**Computed elastic constant C33 and shear modulus: crystals of space group P4/mmm**

We calculated the elastic constant C33 and shear modulus for 10 crystals of space group P4/mmm and collected the results in the table below. The method was MACE-MPA-0, and the program was MACE. The mean atomic mass depended only on the formula, so it was not part of the calculated results.

| crystal | mean atomic mass (u) | C33 (GPa) | shear modulus (GPa) |
|---|---|---|---|
| In2Pt8Te | 174 | 201.52 | 42.8 |
| In2TeSe | 109 | 47.50 | 15.7 |
| Ba3CaAs2O | 88 | 93.69 | 10.9 |
| ZrTaPb2O6 | 78 | 260.70 | 56.8 |
| CdFeCo2 | 72 | 161.05 | 68.3 |
| NaPbO2 | 66 | 238.73 | 48.5 |
| Zn2Cd2SO3 | 54 | 130.85 | 37.2 |
| Ti2MnCo | 52 | 266.98 | 74.1 |
| ZnCr6GeC2 | 47 | 337.22 | 70.8 |
| HfTiGe2O6 | 47 | 294.30 | 60.5 |

The elastic constant C33 was highest for ZnCr6GeC2 at 337.22 GPa and lowest for In2TeSe at 47.50 GPa. As a rule, a higher shear modulus went along with a higher elastic constant C33 in this table. The rule was a tendency, and it had exceptions. The trend breaks for CdFeCo2 and ZrTaPb2O6. Although the shear modulus of CdFeCo2 is higher (68.3 GPa, compared with 56.8 GPa for ZrTaPb2O6), the elastic constant C33 of CdFeCo2 is lower (161.05 GPa, compared with 260.70 GPa).